**Minimum direct gap and density for a set of crystals that contain fluorine**

The table below lists the minimum direct gap and density of 11 crystals that contain fluorine, calculated with PW91 in GPAW. The mean atomic mass in the table is not a result of the calculations. It follows directly from the chemical formula.

```
crystal                    minimum direct gap (eV)  density (g/cm³)  mean atomic mass (u)
PbClF (P4/nmm)                                3.42            6.956                    87
CsCdF3 (cubic perovskite)                     4.26            5.382                    60
BaSrF4 (P4/mmm)                               6.69            4.501                    50
Rb4PdPtF12 (R-3m)                             1.61            4.266                    48
Na2ScTe2F (Cmmm)                              0.65            3.916                    61
SrClF (P4/nmm)                                5.95            3.886                    47
SrCaF4 (R-3m)                                 7.05            3.695                    34
MgF2 (rutile)                                 6.96            3.075                    21
CaClF (P4/nmm)                                5.66            2.988                    32
AlF3 (ReO3 type)                              8.29            2.889                    21
CaF2 (rutile)                                 6.84            2.647                    26
```

On the whole, the minimum direct gap falls as the mean atomic mass rises: where the mean atomic mass is higher, the minimum direct gap is mostly smaller. CsCdF3 and Rb4PdPtF12 go against this tendency. The mean atomic mass is 60 u for CsCdF3 and 48 u for Rb4PdPtF12, so it is higher for CsCdF3, but the minimum direct gap of CsCdF3 is larger: 4.26 eV compared with 1.61 eV. Likewise, BaSrF4 has a higher mean atomic mass than CaClF (50 u and 32 u), although the minimum direct gap of BaSrF4, 6.69 eV, is larger than the 5.66 eV found for CaClF. The largest minimum direct gap in the table belongs to AlF3 and the smallest minimum direct gap to Na2ScTe2F. The mean atomic mass is practically the same for CsCdF3 (60 u) and for Na2ScTe2F (61 u). Even so, the minimum direct gap of CsCdF3 is 4.26 eV and that of Na2ScTe2F is 0.65 eV.